The table below lists the effective hole mass and minimum direct gap of 12 crystals that contain aluminium. All values were calculated with r2SCAN in GPAW 26.7.0. Structural relaxation was not part of these runs. It had been done before, with PBEsol.

| crystal | structure | hole mass (mₑ) | minimum direct gap (eV) |
|---|---|---|---|
| AlIn2As2P | P3m1 | 0.17 | 1.0 |
| AlIn3As2P2 | Cm | 0.17 | 1.1 |
| Al2GaIn3P6 | P3m1 | 0.30 | 1.2 |
| Sc2AlInN4 | Pmmm | 0.41 | 1.3 |
| AlGa2As3 | P3m1 | 0.16 | 1.3 |
| Al3GaSb4 | I-42m | 0.17 | 1.4 |
| AlGa4InN6 | Cm | 0.56 | 2.1 |
| AlGa2P3 | I-4m2 | 0.27 | 2.1 |
| AlInP2 | R3m | 0.28 | 2.1 |
| VAlO4 | I4_1/a | 1.49 | 2.4 |
| AlGaIn2O6 | R3 | 1.96 | 3.0 |
| YAlO3 | P6_3/mmc | 1.20 | 4.7 |

Of all crystals in the table, YAlO3 has the largest minimum direct gap, at 4.7 eV, and AlIn2As2P the smallest, at 1.0 eV. As a rule, where the effective hole mass is larger, the minimum direct gap is larger too. Al2GaIn3P6 and Al3GaSb4 go against this tendency: Al2GaIn3P6 has the larger effective hole mass (0.30 mₑ against 0.17 mₑ), yet its minimum direct gap is smaller, 1.2 eV against 1.4 eV.